The table below lists the minimum direct gaps of 17 crystals of space group P3m1, as calculated with HSE06 in VASP. These calculations start from structures relaxed with a different method, r2SCAN+rVV10. Unlike the other columns, the mean atomic mass is obtained directly from the composition.

\begin{tabular}{lrr}
\hline
crystal & mean atomic mass (u) & minimum direct gap (eV) \\
\hline
InGe2SbSe5 & 86.3 & 0.17 \\
InGe2BiS5 & 69.9 & 0.31 \\
Mo2Te2SeS & 93.0 & 0.47 \\
W2Te2SeS & 122.3 & 0.59 \\
Mo4Te6SeS & 105.0 & 0.61 \\
Mo4Te7Se & 113.0 & 0.88 \\
WMo2Te4Se2 & 116.0 & 0.92 \\
TiSn3SeS7 & 58.9 & 0.94 \\
ScGeBi3Se7 & 108.1 & 1.12 \\
Mo2TeS3 & 69.3 & 1.16 \\
ScGeBi3Te7 & 136.5 & 1.18 \\
Mo2TeSe3 & 92.7 & 1.34 \\
ScGeBi3S7 & 80.7 & 1.42 \\
W2TeSe3 & 122.0 & 1.43 \\
SnAsBr & 91.2 & 1.51 \\
SnPBr & 76.5 & 1.84 \\
PtSn3SeS7 & 71.2 & 2.01 \\
\hline
\end{tabular}

The mean atomic masses and minimum direct gaps in the table show no consistent connection. The mean atomic mass hardly distinguishes W2Te2SeS from W2TeSe3, at 122.3 u and 122.0 u, whereas their minimum direct gaps differ markedly, 0.59 eV against 1.43 eV.